# Electron affinity and band gap for a set of films with (111) faces

For 6 films with (111) faces, the electron affinity and band gap were calculated with PBEsol using the unnamed plane-wave code. The results are collected in the following table.

```
crystal        crystal structure                   film  electron affinity (eV)  band gap (eV)
Cs2TeCl6(111)              Fm-3m                 12.1 Å                     3.4          2.655
Mg2C(111)           antifluorite                 12.5 Å                     2.3          0.737
Cu2O(111)                  Pn-3m                 12.2 Å                     4.3          0.509
Ag2O(111)                  Pn-3m                 10.9 Å                     4.6          0.388
Ge(111)                  diamond       16.4 Å, H-capped                     4.1          0.262
MoO2(111)                      –  8 Å, O at the surface                     4.5          0.149
```

The band gap and the electron affinity tend to move in opposite directions: where the band gap is larger, the electron affinity is mostly smaller. The tendency does not hold for Cs2TeCl6(111) and Mg2C(111). Although the band gap of Cs2TeCl6(111) is larger (2.655 eV, compared with 0.737 eV), its electron affinity of 3.4 eV is larger than the 2.3 eV of Mg2C(111). The 3 crystals that contain oxygen have a mean electron affinity of 4.5 eV, the remaining ones a mean of 3.3 eV.